We calculated the formation energy, volume per atom and band gap of 8 crystals that contain sulfur using LDA as implemented in GPAW 26.7.0. The table below collects the values.

```
crystal             formation energy (eV/atom)  volume per atom (Å³)  band gap (eV)
Cu8SeS7 (P3m1)                          -0.273                 16.72            0.0
NiAsS (P2_13)                           -0.500                 14.35            0.0
Zn8Te2Se3S3 (P3m1)                      -0.644                 21.57            0.3
MgZn2SeS2 (P3m1)                        -1.014                 20.59            1.8
HfPtS4 (P2/m)                           -1.026                 19.07            0.5
MgCdS2 (I-42d)                          -1.105                 22.76            2.1
Sc2GeTeS3 (Imm2)                        -1.261                 21.18            0.0
RbLaS2 (R-3m)                           -2.008                 28.75            2.4
```

The volume per atom ranged from 14.35 Å³ for NiAsS to 28.75 Å³ for RbLaS2. The volume per atom and the formation energy tended to move in opposite directions in this table. The tendency did not hold for Zn8Te2Se3S3 and HfPtS4. Although Zn8Te2Se3S3 had the larger volume per atom, 21.57 Å³ against 19.07 Å³, its formation energy was higher (-0.644 eV/atom against -1.026 eV/atom).

Densities calculated with LDA usually lie slightly above measured ones, since the volumes come out slightly too small.